## Point defects in crystals that contain oxygen: change in volume per atom and density of states near the Fermi level

For 12 point defects in crystals that contain oxygen, the change in volume per atom and density of states near the Fermi level were calculated with LDA using SIESTA, and the results are collected below.

```
crystal    crystal structure                     defect  change in volume (%)  DOS within 0.4 eV of the Fermi level (states/eV per atom)
BaFe2PbO6             P4/mmm                    8.33% F                   1.5                                                        0.3
Li3Ti4O8                C2/m                     25% Hf                   4.4                                                        0.2
CdSn5O6                 Pmm2  S-doped, cell of 24 atoms                   2.9                                                        0.1
LiTi2O4               spinel                    6.25% B                   1.9                                                        0.2
TiIrO4                  Cmmm                    12.5% N                   0.9                                                        0.3
RuWO5                   Amm2                       5% F                   0.8                                                        0.2
Nb3S2O2                   Pm                    12.5% P                   0.6                                                        0.4
Sr2ZrRuO6               I4/m                    16.7% F                   1.9                                                        0.4
ZrTaPb2O6             P4/mmm                    16.7% N                   0.0                                                        0.0
Ir3RuO8                 Cmmm                    6.25% F                   1.0                                                        0.4
SnO                   P4/nmm                   12.5% Tl                   0.1                                                        0.1
Ru3WO8                   R-3                    12.5% F                   1.8                                                        0.5
```

No clear link between the density of states near the Fermi level and the change in volume per atom shows up in these results. For the 3 crystals that contain titanium, the mean change in volume per atom is 2.4 %, while the other crystals average 1.2 %.